# Data set: crystals of space group P3m1 that contain iodine and their band gap, volume per atom and effective electron mass

Below are 11 crystals of space group P3m1 that contain iodine. Their band gap, volume per atom and effective electron mass were computed at the PBEsol level with VASP.

<table>
<tr><th>crystal</th><th>band gap (eV)</th><th>volume per atom (Å³)</th><th>electron mass (mₑ)</th></tr>
<tr><td>Zn2PI</td><td>0.740</td><td>25.1</td><td>0.18</td></tr>
<tr><td>MgZnAsI</td><td>0.379</td><td>29.4</td><td>0.16</td></tr>
<tr><td>Ca2PI</td><td>1.919</td><td>31.8</td><td>0.74</td></tr>
<tr><td>Ca2AsI</td><td>1.829</td><td>33.3</td><td>0.72</td></tr>
<tr><td>Li3Ag3I5Br</td><td>1.378</td><td>25.6</td><td>0.43</td></tr>
<tr><td>Cu2AuI3</td><td>0.505</td><td>28.1</td><td>0.10</td></tr>
<tr><td>Ba2SbI</td><td>1.423</td><td>50.6</td><td>0.71</td></tr>
<tr><td>LuCuPI</td><td>1.347</td><td>25.0</td><td>0.44</td></tr>
<tr><td>NaAg2IBr2</td><td>1.241</td><td>25.5</td><td>0.22</td></tr>
<tr><td>Ca2SbI</td><td>1.548</td><td>37.7</td><td>0.66</td></tr>
<tr><td>Ag2ICl</td><td>0.812</td><td>29.4</td><td>0.21</td></tr>
</table>

- The band gap ranges from 0.379 eV for MgZnAsI to 1.919 eV for Ca2PI. So Ca2PI has the largest value, and MgZnAsI has the smallest.
- There is a general trend between the band gap and the effective electron mass. It is not strict, but a larger band gap mostly means a larger effective electron mass.
- An example against the trend is Li3Ag3I5Br compared with LuCuPI. With 1.378 eV against 1.347 eV, Li3Ag3I5Br has the larger band gap. Its effective electron mass, however, is smaller: 0.43 mₑ against 0.44 mₑ.
- Consider only the 3 crystals that contain calcium. Their mean band gap comes to 1.765 eV. The remaining crystals give a mean of 0.978 eV.

We note that PBEsol usually underestimates band gaps compared with measurement.